Band gap and width of the top valence band in crystals that contain lanthanum from calculations

For 8 crystals that contain lanthanum, the band gap and width of the top valence band were calculated with PBEsol. The calculations were done in the unnamed code. The table shows the results. The calculations did not produce the mean atomic mass. It was worked out from the formula.

| crystal | band gap (eV) | top valence band width (eV) | mean atomic mass (u) |
|---|---|---|---|
| LaBr3 (P6_3/m) | 3.14 | 0.61 | 94.7 |
| LaBr3 (ReO3 type) | 3.52 | 0.56 | 94.7 |
| LaN (zinc blende) | 1.07 | 2.08 | 76.5 |
| La2S3 (P-3m1) | 2.11 | 0.74 | 74.8 |
| LaAgSO (P4/nmm) | 1.32 | 1.42 | 73.7 |
| La2O3 (P-3m1) | 3.77 | 0.41 | 65.2 |
| Ba2LaNbO6 (C2/m) | 3.13 | 0.28 | 60.2 |
| LaGaO3 (R-3c) | 3.70 | 0.67 | 51.3 |

The columns for band gap and width of the top valence band show a trend. The width of the top valence band mostly decreases as the band gap increases. The trend does not hold for LaGaO3 and Ba2LaNbO6. LaGaO3 has a band gap of 3.70 eV, while Ba2LaNbO6 has 3.13 eV. However, LaGaO3 has a width of the top valence band of 0.67 eV, which is larger than the 0.28 eV of Ba2LaNbO6. Of all crystals in the table, LaN has the largest width of the top valence band, at 2.08 eV. Ba2LaNbO6 has the smallest width of the top valence band, at 0.28 eV.